### Log entry, crystals that contain magnesium: effective electron mass and band gap

This table holds the effective electron mass and band gap for 13 crystals that contain magnesium. None of it is measured: the numbers were computed with PBE, using Elk 10.4.9. Keep in mind that the geometries were taken from a PBEsol relaxation done beforehand. Unlike the other columns, the mean atomic mass is simply worked out from the formula.

| crystal | mean atomic mass (u) | electron mass (mₑ) | band gap (eV) |
|---|---|---|---|
| Na2MgF4 (I4/mmm) | 20.90 | 0.570 | 5.944 |
| MgSc2S4 (spinel) | 34.64 | 0.526 | 1.549 |
| KMgH3 (cubic perovskite) | 13.29 | 0.361 | 2.607 |
| MgO (rock salt) | 20.15 | 0.349 | 4.746 |
| Mg2AsCl (P3m1) | 39.75 | 0.201 | 1.298 |
| MgSe (wurtzite) | 51.64 | 0.197 | 2.664 |
| MgZnCdS3 (P3m1) | 49.71 | 0.191 | 1.812 |
| MgTe (zinc blende) | 75.95 | 0.172 | 2.470 |
| MgCdSeS (P3m1) | 61.94 | 0.172 | 1.755 |
| Mg2AsI (P3m1) | 62.61 | 0.171 | 0.866 |
| MgZnSe2 (P3m1) | 61.91 | 0.136 | 1.698 |
| MgCdTe2 (P-4m2) | 97.98 | 0.128 | 1.529 |
| MgZnCdTe3 (P3m1) | 97.48 | 0.108 | 1.105 |

The largest effective electron mass belongs to Na2MgF4, with 0.570 mₑ, and the smallest effective electron mass to MgZnCdTe3, with 0.108 mₑ. Where the effective electron mass is larger, the mean atomic mass is usually lower.

For MgTe and MgZnSe2 the rule breaks down. The effective electron mass is 0.172 mₑ for MgTe and 0.136 mₑ for MgZnSe2, while the mean atomic mass is 75.95 u for MgTe and 61.91 u for MgZnSe2, so the mean atomic mass of MgTe is higher. A further exception comes from comparing Na2MgF4 with KMgH3. For effective electron mass, Na2MgF4 reaches 0.570 mₑ and KMgH3 reaches 0.361 mₑ, so the effective electron mass of Na2MgF4 is larger. Even so, the mean atomic mass of Na2MgF4 (20.90 u) is higher than that of KMgH3 (13.29 u). Averaged over the 3 crystals that contain tellurium, the effective electron mass is 0.136 mₑ, compared with 0.287 mₑ for the remaining ones.